### Results for crystals that contain titanium: volume per atom and density

For 16 crystals that contain titanium, the volume per atom and density were calculated with PBE, using VASP 6.6.1. The results are collected in the following table. Unlike the other columns, the mean atomic mass was not calculated but taken from the chemical formula. Calculations of this kind did not show whether all of these crystals could be made, and some of them existed only on paper.

```
crystal      structure  volume per atom (Å³)  mean atomic mass (u)  density (g/cm³)
Hf2TiC3          P-3m1                  11.8                    73           10.354
TiSiO4          Pmn2_1                   9.4                    23            4.141
Hf2Ti3N5        I4/mmm                  10.6                    57            8.972
TiCo3Ir3Mo          Pm                  13.2                   112           14.151
Ti2MnOs        Heusler                  14.1                    85           10.032
Ti4Co5Pt        P4/mmm                  13.1                    68            8.650
TiMoN               C2                  12.2                    53            7.173
Ti4MoC5           R-3m                  10.2                    35            5.655
Zr2HfTiN4         Cmmm                  11.5                    58            8.412
Ti3GeC2       P6_3/mmc                  12.4                    40            5.366
Ti2Ta3WN6           P3                  11.1                    76           11.286
TiIn            P4/mmm                  19.3                    81            7.009
Zr2HfTi2N5      I4/mmm                  11.2                    53            7.832
HfTi3Si2Ge2       Pmmm                  16.2                    65            6.699
Ti2V2AlN3       P6_3mc                  10.9                    33            5.086
SrTi2PbO6        Fm-3m                  12.4                    49            6.527
```

Among the crystals of the table, TiIn had the largest volume per atom, at 19.3 Å³, and TiSiO4 the smallest, at 9.4 Å³. As a tendency, the mean atomic mass increased along with the volume per atom across the table.

This did not hold for Ti3GeC2 and Ti2Ta3WN6. The volume per atom of Ti3GeC2 was larger (12.4 Å³ against 11.1 Å³), while its mean atomic mass was lower (40 u against 76 u). Similarly, SrTi2PbO6 showed a larger volume per atom than Zr2HfTiN4 (12.4 Å³ and 11.5 Å³, respectively) and nevertheless a mean atomic mass that was lower (49 u and 58 u). For Ti2Ta3WN6 and Ti2V2AlN3, the volume per atom was almost the same (11.1 Å³ and 10.9 Å³), while the mean atomic mass was not (76 u and 33 u).